Below are the mean nearest-neighbour distance and band gap of 6 crystals of space group Pmn2_1. They come from rev-vdW-DF2 calculations in CP2K. Mean atomic masses are taken from the formula alone.

\begin{tabular}{lrrr}
\hline
crystal & mean nearest-neighbour distance (Å) & band gap (eV) & mean atomic mass (u) \\
\hline
Pt2SiSn & 2.5673 & 0.0 & 134.24 \\
Ag2SiSn & 2.7501 & 0.0 & 90.63 \\
In2AsP & 2.6057 & 0.0 & 83.88 \\
GeSnTe2 & 2.9117 & 0.2 & 111.63 \\
Ga2AsP & 2.4076 & 0.6 & 61.34 \\
Al2AsP & 2.4048 & 1.5 & 39.96 \\
\hline
\end{tabular}

In the series Al2AsP 1.5 eV, Ga2AsP 0.6 eV, In2AsP 0.0 eV, one element moves down its group. The band gap falls at each step. Crystals with a larger band gap tend to have a lower mean atomic mass. GeSnTe2 and In2AsP go against this trend. The band gap of GeSnTe2 is larger (0.2 eV against 0.0 eV). Yet its mean atomic mass is higher: 111.63 u against 83.88 u. The 3 crystals that contain tin have a mean band gap of 0.1 eV. The others have a mean of 0.7 eV.